# Surface energy, density of states near the Fermi level and mean nearest-neighbour distance computed for a set of films with (001) faces

Each of the 20 films with (001) faces in the table was calculated with PBEsol in GPAW 26.7.0, and the table gives the resulting surface energy, density of states near the Fermi level and mean nearest-neighbour distance.

| crystal | crystal structure | film | surface energy (J/m²) | DOS within 0.2 eV of the Fermi level (states/eV per atom) | mean nearest-neighbour distance (Å) |
|---|---|---|---|---|---|
| Ta2V(001) | Fmmm | 6.6 Å | 2.6 | 1.299 | 2.62 |
| W3Mo2(001) | C2/m | 10.0 Å | 3.7 | 0.709 | 2.64 |
| Y2Al3As2(001) | C2/m | 7.0 Å | 0.7 | 0.350 | 2.75 |
| TaGe2(001) | Fddd | 8.9 Å | 1.8 | 0.835 | 2.62 |
| PtMo(001) | Pmma | 9.8 Å | 2.5 | 0.949 | 2.69 |
| ScP(001) | rock salt | 10.5 Å | 0.9 | 0.135 | 2.59 |
| Au(001) | fcc | 8.3 Å | 1.2 | 0.320 | 2.88 |
| Ti2WGe6(001) | C222 | 13.4 Å | 1.7 | 0.634 | 2.60 |
| W3Si4Ge2(001) | C2/m | 13.5 Å | 2.9 | 0.479 | 2.56 |
| W(001) | bcc | 9.5 Å | 4.4 | 0.938 | 2.66 |
| Cu6Ag(001) | C2/m | 11.5 Å | 2.0 | 0.282 | 2.50 |
| ZrTiSi4(001) | P2/c | 4.3 Å | 2.0 | 0.498 | 2.46 |
| ReTe2(001) | Pa-3 | 9.8 Å | 0.7 | 0.561 | 2.61 |
| Cu3Au2(001) | C2/m | 11.1 Å | 1.4 | 0.307 | 2.55 |
| Hf2Ag(001) | I4/mmm | 17.7 Å | 3.0 | 1.088 | 2.96 |
| YBi(001) | rock salt | 12.5 Å | 0.6 | 0.141 | 3.08 |
| CuAu2(001) | C2/c | 9.1 Å | 1.1 | 0.289 | 2.70 |
| FeNi(001) | Pmma | 4.3 Å | 2.4 | 0.691 | 2.41 |
| NbS2(001) | rutile | 4.9 Å | 1.1 | 0.488 | 2.36 |
| MoGe2(001) | I4/mmm | 12.3 Å | 1.7 | 0.644 | 2.66 |

There is a general tendency for a higher surface energy to go with a higher density of states near the Fermi level. The tendency does not hold for Cu6Ag(001) and ReTe2(001). Although the surface energy of Cu6Ag(001) is higher (2.0 J/m² compared with 0.7 J/m²), its density of states near the Fermi level of 0.282 states/eV per atom is lower than the 0.561 states/eV per atom of ReTe2(001). In surface energy, the table spans from YBi(001), at 0.6 J/m², up to W(001), at 4.4 J/m². Averaged over the 4 crystals that contain tungsten, the surface energy is 3.2 J/m², while the remaining crystals average 1.6 J/m².